### Results for crystals of the CsCl type that contain silicon: lattice parameters a

This entry gives the calculated lattice parameters a for 8 crystals of the CsCl type that contain silicon, obtained with PBE in VASP 6.6.1. The mean atomic mass listed here derives from the formula and needs no calculation.

| crystal | mean atomic mass (u) | a (Å) |
|---|---|---|
| SiBr | 54 | 3.523 |
| WSi | 106 | 3.065 |
| RuSi | 65 | 2.936 |
| NiSi | 43 | 2.838 |
| MnSi | 42 | 2.795 |
| CoSi | 44 | 2.780 |
| SiC | 20 | 2.645 |
| SiN | 21 | 2.614 |

The lattice parameter a ranges from 2.614 Å for SiN to 3.523 Å for SiBr. Crystals with a larger lattice parameter a tend to have a higher mean atomic mass as well, though not in every case. SiBr runs against this trend. Its lattice parameter a is larger than that of WSi (3.523 Å against 3.065 Å), yet its mean atomic mass is lower (54 u against 106 u).